# Maximum zone-centre phonon frequency without LO shift and band gap across crystals that contain scandium

Here are 11 crystals that contain scandium. We calculated their maximum zone-centre phonon frequency without LO shift and band gap with PBEsol, using VASP.

```
crystal             max. phonon at Γ, no LO shift (cm⁻¹)  band gap (eV)
ScTaSn2O6 (P4/mmm)                                 767.1           1.48
ScGa2InN4 (P3m1)                                   677.3           1.10
Sc2GaInN4 (C2/m)                                   622.4           1.66
Mg2ScPO2 (I4/mmm)                                  568.4           0.00
Sc5AlN6 (P4/mmm)                                   748.8           0.00
YScN2 (P2/m)                                       619.3           0.00
LaScInN3 (I4mm)                                    566.1           0.23
ScV2BrN2 (P-6m2)                                   531.5           0.00
ScAlN2 (Pmc2_1)                                    745.0           1.61
RbScO2 (P6_3/mmc)                                  588.9           0.87
ScB2 (P6/mmm)                                      768.3           0.00
```

What about the band gap and the maximum zone-centre phonon frequency without LO shift? In this table I don't see a clear link between them.